# Calculated mean nearest-neighbour distance and elastic constant C11 of crystals that contain mercury

The table lists the mean nearest-neighbour distance and elastic constant C11 of 8 crystals that contain mercury, calculated with PET-OMat-S in UPET 0.3.1. The mean atomic mass comes straight from the formula. It is not an output of the calculations.

```
crystal        structure  mean nearest-neighbour distance (Å)  mean atomic mass (u)  C11 (GPa)
Ni2HgSn            P-6m2                                 2.62                 109.2     159.16
GaNi5Hg4            P4/m                                 2.59                 116.6     158.47
MgHgS2               R3m                                 2.50                  72.3      81.83
LiHgAs      half-Heusler                                 2.77                  94.2      67.04
HgCdSe2              R3m                                 2.70                 117.7      66.93
Hg2SeS             I-42d                                 2.63                 128.1      55.36
Mg2HgTe3            P3m1                                 2.83                 105.3      54.36
GaAgHg2Te4         I-42m                                 2.75                 136.1      48.28
```

Which crystal has the highest elastic constant C11? It is Ni2HgSn, at 159.16 GPa. The lowest belongs to GaAgHg2Te4, at 48.28 GPa. The elastic constant C11 and the mean nearest-neighbour distance tend to move in opposite directions in this table. A crystal with a higher elastic constant C11 will most often have a smaller mean nearest-neighbour distance. A few may break the pattern. The trend does not hold for every pair. Compare Ni2HgSn with MgHgS2. The elastic constant C11 of Ni2HgSn is 159.16 GPa, that of MgHgS2 is 81.83 GPa. But the mean nearest-neighbour distance of Ni2HgSn is larger, at 2.62 Å against 2.50 Å.